Here are the band gap and lattice parameter a I calculated for 9 crystals of space group P3m1 that contain arsenic, using revTPSS as implemented in VASP 6.6.1. The mean atomic mass is listed only for reference, since it follows from the formula rather than from the calculations.

```
crystal	band gap (eV)	a (Å)	mean atomic mass (u)
In2AsP	0.2	4.246	84
AlGa2Sb2As	0.0	4.238	81
GaIn2As3	0.0	4.220	87
GaInAs2	0.0	4.156	84
AlGaInAs3	0.3	4.117	73
Al2AsP	1.8	3.939	40
Ga2AsP	1.0	3.922	61
Ga2AsN	0.0	3.581	57
AlGa2AsN2	0.0	3.380	45
```

- The largest lattice parameter a belongs to In2AsP and the smallest lattice parameter a belongs to AlGa2AsN2, with values of 4.246 Å and 3.380 Å.
- The mean atomic mass follows the lattice parameter a fairly well, in the sense that crystals whose lattice parameter a is larger mostly have a higher mean atomic mass too.
- An example that does not follow the pattern is Al2AsP, whose lattice parameter a of 3.939 Å exceeds the 3.581 Å of Ga2AsN, while the mean atomic mass of Al2AsP (40 u) is lower than that of Ga2AsN (57 u).
- Although the lattice parameter a of Al2AsP (3.939 Å) is close to that of Ga2AsP (3.922 Å), the two crystals are quite far apart in mean atomic mass, with 40 u against 61 u.